This entry collects the work function and density of states near the Fermi level of 10 films with (110) faces. All values come from HSE06 calculations run in the unnamed plane-wave code. Structural relaxation was done separately, with r2SCAN, prior to the calculations reported here.

| crystal | crystal structure | film | work function (eV) | DOS within 0.2 eV of the Fermi level (states/eV per atom) |
|---|---|---|---|---|
| PdPt2(110) | I4/mmm | 5.9 Å | 5.50 | 1.0 |
| V8Au(110) | I4/mmm | 12.5 Å | 4.63 | 0.8 |
| VRu(110) | CsCl type | 8.4 Å | 4.70 | 0.6 |
| Ag4TeSe5(110) | I4/m | 6.2 Å | 5.53 | 0.5 |
| MoAs2(110) | C2/m | 12.1 Å | 4.76 | 0.4 |
| TiSi2(110) | Fddd | 6.2 Å | 4.92 | 0.3 |
| Y4HfN5(110) | I4/m | 5.3 Å | 2.28 | 0.2 |
| YPt2Ge2(110) | P4/nmm | 8.4 Å | 4.27 | 0.2 |
| Ag8Au(110) | I4/mmm | 18.2 Å | 4.13 | 0.2 |
| VO2(110) | P4_2/mnm | 9.6 Å | 6.10 | 0.1 |

No consistent pattern links the work function to the density of states near the Fermi level among these crystals.